Crystals that contain calcium: maximum atomic spin moments

Calculated maximum atomic spin moments of 14 crystals that contain calcium (LDA, CP2K 2026.2). Before these calculations, each structure was relaxed with PBE. Unlike the other columns, the mean atomic mass is taken from the formula.

\begin{tabular}{lrrr}
\hline
crystal & structure & mean atomic mass (u) & max. spin moment of an atom (μB) \\
\hline
CaMnBi2 & P4/nmm & 128 & 4.2 \\
CaMnPb2 & I4/mmm & 127 & 4.2 \\
CaMnBiAs & I4/mmm & 95 & 4.0 \\
CaMnTe2 & C2/m & 88 & 4.6 \\
CaMnI2F2 & R-3m & 64 & 4.9 \\
CaMnSi & P4/nmm & 41 & 2.4 \\
Ca3VBiO7 & I4mm & 41 & 0.7 \\
Ca2VSbO6 & I4/m & 35 & 1.9 \\
Ca3VSbO7 & I4mm & 34 & 1.5 \\
CaNi4O8 & R-3m & 31 & 1.3 \\
Ca2VAsO6 & I4/m & 30 & 1.8 \\
CaMnO3 & Pnma & 29 & 2.9 \\
CaV4CuO12 & P-1 & 28 & 0.0 \\
Ca3VPO7 & I4mm & 26 & 1.4 \\
\hline
\end{tabular}

Of all entries, CaMnI2F2 has the largest maximum atomic spin moment and CaV4CuO12 the smallest maximum atomic spin moment, at 4.9 μB and 0.0 μB. Crystals with a larger maximum atomic spin moment mostly have a higher mean atomic mass.

Compared with Ca3VBiO7, CaMnO3 has the larger maximum atomic spin moment (2.9 μB against 0.7 μB), yet its mean atomic mass of 29 u is lower than the 41 u of Ca3VBiO7. The 7 crystals that contain manganese have a mean maximum atomic spin moment of 3.9 μB, the others one of 1.2 μB.